Silicon vacancies in crystals that contain oxygen compared by outward shift of the neighbours, defect formation energy and maximum shift of a host atom

The table below lists the outward shift of the neighbours, defect formation energy and maximum shift of a host atom of 15 silicon vacancies in crystals that contain oxygen, calculated with PET-OMat-S in UPET 0.3.1.

| crystal | crystal structure | defect | mean outward shift of neighbours (Å) | defect formation energy (eV) | max. shift of a host atom (Å) |
|---|---|---|---|---|---|
| SiGeO4 | I-4 | Si vacancy, cell of 29 atoms | -0.20 | 12.1 | 0.93 |
| CdSiSnO5 | C2/c | Si vacancy, cell of 47 atoms | -0.07 | 11.9 | 0.89 |
| SnSiO4 | C222_1 | Si vacancy, cell of 23 atoms | -0.27 | 14.2 | 0.85 |
| YScSi2O7 | C2 | Si vacancy, cell of 32 atoms | 0.31 | 14.7 | 0.78 |
| HfTiSi2O8 | I-4m2 | Si vacancy (site 1 of 2), cell of 35 atoms | 0.22 | 13.5 | 0.68 |
| ScNbSi2O8 | I-4m2 | Si vacancy (site 2 of 2), cell of 35 atoms | -0.29 | 11.3 | 0.65 |
| Hf2SiSnO8 | I-4m2 | Si vacancy, cell of 47 atoms | 0.34 | 13.4 | 0.45 |
| ZnSiO3 | R32 | Si vacancy, cell of 39 atoms | 0.27 | 10.6 | 0.34 |
| Al2SiO5 | P-1 | Si vacancy (site 1 of 2), cell of 31 atoms | 0.20 | 14.4 | 0.27 |
| Si3SnO8 | Cmmm | Si vacancy (site 1 of 2), cell of 23 atoms | 0.16 | 12.7 | 0.27 |
| MgSiO3 | R3c | Si vacancy, cell of 39 atoms | 0.21 | 12.2 | 0.27 |
| BaSi6N8O | Imm2 | Si vacancy (next to 3 N and 1 O), cell of 31 atoms | 0.14 | 11.1 | 0.26 |
| Si2N2O | Cmc2_1 | Si vacancy, cell of 29 atoms | 0.13 | 12.7 | 0.25 |
| HfSiO4 | I4_1/a | Si vacancy, cell of 23 atoms | 0.19 | 13.3 | 0.20 |
| YTaSi2O8 | I-4m2 | Si vacancy (site 2 of 2), cell of 35 atoms | 0.13 | 13.5 | 0.15 |

Within this table there is no discernible connection between the outward shift of the neighbours and the maximum shift of a host atom. At 0.93 Å, the maximum shift of a host atom of the Si vacancy in SiGeO4 is the largest listed, whereas that of the Si vacancy in YTaSi2O8, at 0.15 Å, is the smallest. The defect energies are for neutral defects, where atoms are exchanged with the pure elements.